This section reports calculated values of the maximum atomic spin moment and maximum gap near the Fermi level for 11 point defects in crystals that contain titanium. All calculations were carried out in the unnamed plane-wave code at the HSE06 level. The crystal structures had been relaxed with PBEsol beforehand.

| crystal | crystal structure | defect | max. spin moment of an atom (μB) | max. gap near the Fermi level (eV) |
|---|---|---|---|---|
| TiSi2Ge3N8 | Pm | S-doped, cell of 42 atoms | 0.39 | 1.99 |
| SrTiGeO5 | P2_1/c | V-doped, cell of 32 atoms | 0.68 | 2.53 |
| Ca2Ti2MnO8 | C2/m | F interstitial, cell of 27 atoms | 2.52 | 2.58 |
| SrTiO3 | I4/mcm | Na-doped, cell of 40 atoms | 0.06 | 3.16 |
| Ti2SnO6 | C2 | H interstitial, cell of 37 atoms | 0.13 | 2.88 |
| TiGeO4 | Cmmm | Ge vacancy, cell of 23 atoms | 0.96 | 1.83 |
| La2Ti2O7 | Cmc2_1 | In-doped, cell of 44 atoms | 0.53 | 2.57 |
| SrCaTi2O6 | I-42m | Sr vacancy, cell of 39 atoms | 0.18 | 3.02 |
| TiO2 | P4_2/mnm | O vacancy, −1% biaxial strain in the (001) plane, cell of 47 atoms | 0.28 | 2.64 |
| TiSiN2O | Cc | N vacancy (next to 2 Si and 1 Ti), cell of 29 atoms | 0.35 | 1.73 |
| KLaTi2O6 | Amm2 | Ti vacancy, cell of 39 atoms | 0.92 | 1.33 |

The crystals Na-doped SrTiO3 and the Ti vacancy in KLaTi2O6 mark the two ends of the range in maximum gap near the Fermi level, with 3.16 eV and 1.33 eV, respectively. In general, the maximum atomic spin moment is smaller where the maximum gap near the Fermi level is larger.

The trend does not hold for all pairs. The maximum gap near the Fermi level of the F interstitial in Ca2Ti2MnO8 is larger than that of the N vacancy in TiSiN2O (2.58 eV against 1.73 eV), but its maximum atomic spin moment is larger (2.52 μB against 0.35 μB). The 3 crystals that contain strontium have a mean maximum gap near the Fermi level of 2.90 eV, compared with 2.19 eV for the remaining ones. With a maximum gap near the Fermi level of 2.53 eV, V-doped SrTiGeO5 is nearly matched by the F interstitial in Ca2Ti2MnO8 (2.58 eV) in this respect, yet the maximum atomic spin moment differs markedly, being 0.68 μB for V-doped SrTiGeO5 and 2.52 μB for the F interstitial in Ca2Ti2MnO8.